## Table of electron affinity and band gap for films with (001) faces

The following table contains the electron affinity and band gap of 12 films with (001) faces. These values were obtained by calculation with r2SCAN, run in GPAW 26.7.0.

```
crystal	crystal structure	film	electron affinity (eV)	band gap (eV)
GeO2(001)	rutile	7.2 Å	6.2	1.143
SiGeO4(001)	P2_1	21.1 Å	4.8	3.570
TiO2(001)	P2_1/c	7.5 Å	4.7	3.311
AgCl(001)	rock salt	16.3 Å	4.2	1.518
YVO4(001)	I4_1/a	5.6 Å	4.1	3.519
InI(001)	Cmcm	9.3 Å	3.4	2.071
PbF2(001)	Pnma	11.5 Å	1.8	4.836
CsBaI3(001)	Pnma	10.1 Å	1.6	4.159
MgHf2O5(001)	Cmcm	10.4 Å	1.5	4.185
BaCl2(001)	Pnma	14.0 Å	1.2	5.759
CsI(001)	–	12 Å, Cs at the surface	1.1	4.544
NaBF4(001)	Cmcm	6.9 Å	0.9	8.751
```

On the whole, where the electron affinity was larger, the band gap was smaller. Compared with InI(001), SiGeO4(001) had a larger electron affinity, 4.8 eV against 3.4 eV, and yet a larger band gap, 3.570 eV against 2.071 eV, contrary to the tendency. Another such case was found for PbF2(001) and MgHf2O5(001). Of the two, PbF2(001) had the larger electron affinity, at 1.8 eV compared with 1.5 eV for MgHf2O5(001), but its band gap was larger, at 4.836 eV against 4.185 eV. Of the crystals in the table, NaBF4(001) had the largest band gap, at 8.751 eV, and GeO2(001) the smallest, at 1.143 eV.